This section reports the minimum optical phonon frequency and mean nearest-neighbour distance of 14 crystals of space group C2/m. The values were computed at the SevenNet-l3i5 level using SevenNet.

```
crystal       min. optical phonon at Γ (cm⁻¹)  mean nearest-neighbour distance (Å)
ZrTi6N7                                141.59                                2.108
Sc5InN6                                123.33                                2.263
HfTiNb2C4                              117.28                                2.222
TaMoSi2Ge2                             115.11                                2.693
HfNb2C3                                 95.48                                2.252
Rh2Ru3                                  87.43                                2.654
Sr2RuBiO6                               73.14                                2.133
TiW6                                    69.26                                2.707
Zr3Hf2S10                               47.94                                2.573
Cs4AgF5                                 33.94                                2.598
Ga6FeMo                                −83.30                                2.678
Ge3Bi2Te3Se3                           −96.23                                2.895
K8NbGaO8                              −180.01                                2.235
Y4SiO8                                −414.29                                2.047
```

No clear trend connects the minimum optical phonon frequency with the mean nearest-neighbour distance here. The minimum optical phonon frequency ranges from −414.29 cm⁻¹ for Y4SiO8 to 141.59 cm⁻¹ for ZrTi6N7.

A negative value in this table denotes an imaginary phonon frequency. An imaginary frequency indicates that the structure is not stable in this form.